I calculated the mean nearest-neighbour distance, effective electron mass and band gap of 15 crystals that contain indium with HISS, using the unnamed code, and put the results in the table below. The mean atomic mass in the table is taken from the formula and is not a calculation result.

| crystal | structure | mean atomic mass (u) | mean nearest-neighbour distance (Å) | electron mass (mₑ) | band gap (eV) |
|---|---|---|---|---|---|
| Sc2Al2InN5 | C2/m | 32.9 | 2.08 | 0.517 | 3.7 |
| Sc2Ga2InN5 | C2/m | 41.4 | 2.13 | 0.550 | 3.8 |
| Al2GaIn2N5 | R3m | 42.3 | 1.93 | 0.239 | 2.7 |
| Y2Sc2InN5 | C2/m | 45.3 | 2.26 | 0.366 | 2.3 |
| Al2GaIn2P5 | R3m | 50.8 | 2.39 | 0.344 | 2.2 |
| InCuO2 | R-3m | 52.6 | 1.92 | 0.484 | 2.7 |
| Al2GaIn2As5 | R3m | 72.8 | 2.48 | 0.096 | 1.4 |
| MgGaInSe4 | R3m | 75.0 | 2.50 | 0.155 | 0.8 |
| ZnInCuSe3 | Cm | 80.1 | 2.46 | 0.127 | 1.5 |
| Al2GaInB2Sb6 | C2 | 82.6 | 2.51 | 0.142 | 0.6 |
| Zn3In3AsP2Te3 | Cm | 88.4 | 2.48 | 0.103 | 1.6 |
| Zn3In3As2PTe3 | Cm | 92.0 | 2.50 | 0.090 | 1.5 |
| In6SbAs4P | P3m1 | 95.1 | 2.62 | 0.049 | 0.4 |
| GaInAg2TeSe3 | P1 | 95.6 | 2.52 | 0.124 | 1.6 |
| Al2GaIn2Sb5 | R3m | 96.2 | 2.68 | 0.083 | 0.9 |

Sc2Ga2InN5 has the largest effective electron mass in the table at 0.550 mₑ, and In6SbAs4P has the smallest effective electron mass at 0.049 mₑ. I see a tendency for a larger effective electron mass to come with a lower mean atomic mass, with a few entries that don't follow it. I'd point to InCuO2 and Al2GaIn2N5 as one exception. The effective electron mass is 0.484 mₑ for InCuO2 and 0.239 mₑ for Al2GaIn2N5, while the mean atomic mass is 52.6 u for InCuO2 and 42.3 u for Al2GaIn2N5, so the mean atomic mass of InCuO2 is higher despite its larger effective electron mass. I also see this with Al2GaInB2Sb6 compared to Al2GaIn2As5. The effective electron mass of Al2GaInB2Sb6 is larger, 0.142 mₑ against 0.096 mₑ, while its mean atomic mass is higher, 82.6 u against 72.8 u. Taking only the 3 crystals that contain scandium, the average effective electron mass is 0.478 mₑ. The remaining crystals average 0.170 mₑ.